# Minimum optical phonon frequency, maximum zone-centre phonon frequency without LO shift, volume per atom and formation energy of crystals of space group P4/mmm

The table lists the minimum optical phonon frequency, maximum zone-centre phonon frequency without LO shift, volume per atom and formation energy of 10 crystals of space group P4/mmm, all calculated with SevenNet-l3i5 in SevenNet.

```
crystal     min. optical phonon at Γ (cm⁻¹)  max. phonon at Γ, no LO shift (cm⁻¹)  volume per atom (Å³)  formation energy (eV/atom)
Ti2TaAl3                              72.87                                   305                  16.5                     −0.3646
YCd4BiO4                              23.34                                   407                  19.4                     −1.2197
MnCu3N                               −65.21                                   726                  11.4                      0.0521
Sr2TiTaSe6                           −68.52                                   245                  26.3                     −1.2104
La6ZnGeC2                            −72.01                                   356                  28.0                     −0.2844
HfNbPb2O6                            −82.76                                   623                  14.2                     −2.2294
TaPbNO2                             −255.37                                   541                  13.6                     −1.5515
Zr3GeO8                             −255.67                                   669                  10.9                     −2.6761
LuYAl2O6                            −266.07                                   806                  10.1                     −3.1663
KSiB12                              −274.36                                  1290                  10.4                      0.1797
```

- The volume per atom ranges from 10.1 Å³ for LuYAl2O6 to 28.0 Å³ for La6ZnGeC2.
- As a rule, the crystals with the larger volume per atom show the lower maximum zone-centre phonon frequency without LO shift.
- Compare YCd4BiO4 with Ti2TaAl3: the volume per atom of YCd4BiO4, 19.4 Å³, exceeds that of Ti2TaAl3, 16.5 Å³, yet the maximum zone-centre phonon frequency without LO shift of YCd4BiO4, 407 cm⁻¹, is higher than the 305 cm⁻¹ of Ti2TaAl3.

Whenever the table gives a negative phonon frequency, it represents an imaginary one, and the corresponding structure is not stable in this form.